Crystals of space group R-3m that contain selenium and their density, band gap and mean nearest-neighbour distance

This table collects calculated density, band gap and mean nearest-neighbour distance for 10 crystals of space group R-3m that contain selenium, obtained with WC as implemented in SIESTA 5.4.2. Unlike the other columns, the mean atomic mass follows from the formula alone and was not calculated.

```
crystal    mean atomic mass (u)  density (g/cm³)  band gap (eV)  mean nearest-neighbour distance (Å)
Bi4Se3                   153.26            8.399           0.00                                 2.98
LiCoSe2                   55.95            5.519           0.34                                 2.49
Pb2SeS                   131.36            7.917           0.33                                 3.00
HgSbSe2                  120.07            7.893           0.00                                 2.93
Co3Ge2Se2                 68.57            7.757           0.00                                 2.37
InAgSe2                   95.16            7.131           0.00                                 2.81
Y4Se3                     84.65            5.603           0.00                                 2.84
RbLaSe2                   95.58            4.771           2.18                                 3.13
NaSbSe2                   75.67            4.862           0.68                                 2.93
YTlSe2                   112.81            6.644           1.08                                 2.96
```

Crystals with a larger band gap mostly have a lower density. For Pb2SeS and InAgSe2, the tendency is reversed. Although Pb2SeS has the larger band gap (0.33 eV against 0.00 eV), its density of 7.917 g/cm³ is higher than that of InAgSe2, 7.131 g/cm³. A further exception is found for YTlSe2 and LiCoSe2: YTlSe2 has the larger band gap (1.08 eV against 0.34 eV), yet its density is higher, at 6.644 g/cm³ compared with 5.519 g/cm³ for LiCoSe2.